Calculated mean nearest-neighbour distance and lattice parameter b of crystals of space group P2_1/m that contain silicon

The table below gathers 13 crystals of space group P2_1/m that contain silicon and gives their mean nearest-neighbour distance and lattice parameter b, all calculated with SevenNet-l3i5 in SevenNet.

| crystal | mean nearest-neighbour distance (Å) | b (Å) |
|---|---|---|
| Hf2NiPtSi2 | 2.4946 | 3.84 |
| ZrSiO4 | 1.7446 | 3.61 |
| Ge2SiN4 | 1.7899 | 3.05 |
| Si2GeN4 | 1.7582 | 2.98 |
| TiTaSi4 | 2.5251 | 3.54 |
| Co4SiGe | 2.3427 | 3.78 |
| Zr2SiGe | 2.6474 | 3.85 |
| CoPtSi2 | 2.3140 | 3.42 |
| AuPtSi2 | 2.4207 | 3.73 |
| CoNiSiGe | 2.3009 | 3.22 |
| VCo2PtSi2 | 2.3463 | 3.67 |
| NiPtSiGe | 2.3728 | 3.63 |
| VCo2NiSi2 | 2.3098 | 3.54 |

In most cases, the crystals with the larger mean nearest-neighbour distance are also the ones with the larger lattice parameter b. Not every crystal follows suit. Although TiTaSi4 exceeds Co4SiGe in mean nearest-neighbour distance, with 2.5251 Å against 2.3427 Å, its lattice parameter b of 3.54 Å is smaller than that of Co4SiGe, which is 3.78 Å. At one end of the range stands Zr2SiGe, whose lattice parameter b of 3.85 Å is the largest here. At the other end is Si2GeN4, with 2.98 Å.